Using VASP 6.6.1 with PBE+D3(BJ), the change in volume per atom and distance to the site's neighbours of 11 point defects in crystals that contain phosphorus were calculated, and they are listed in the following table.

```
crystal	crystal structure	defect	change in volume (%)	mean distance to neighbours (Å)
Ga3P3H2	R3m	Ge-doped, cell of 32 atoms	1.6	1.542
LiHgP	R3m	12.5% Se, +3% biaxial strain in the (111) plane	1.4	2.821
In2PBr	Pmn2_1	Te-doped, cell of 32 atoms	1.3	2.788
B3PN2	R32	C-doped, cell of 36 atoms	0.4	1.496
Sb4P3Cl3	Pm	16.7% S	0.0	2.540
VInP2I2	P-6m2	Te-doped, cell of 24 atoms	-0.2	2.907
Al2PN	R3m	25% S	-1.3	2.311
ZrPCl	P3m1	S-doped, +0.8% biaxial strain in the (0001) plane, cell of 27 atoms	-1.4	2.583
AlBPN	P-6m2	12.5% Ti, +1.5% biaxial strain in the (0001) plane	-3.2	1.900
Hf2P3I3	Pm	16.7% Se	-3.3	2.918
Al2GaB3P3N3	P-62m	Si-doped, cell of 36 atoms	-3.7	1.702
```

Hf2P3I3 with 16.7% Se has the largest distance to the site's neighbours in the table, 2.918 Å, and C-doped B3PN2 has the smallest, 1.496 Å. Comparing the change in volume per atom with the distance to the site's neighbours across the table reveals no clear pattern. Taking the 3 crystals that contain boron separately, their mean distance to the site's neighbours is 1.699 Å, compared with 2.551 Å for the remaining crystals.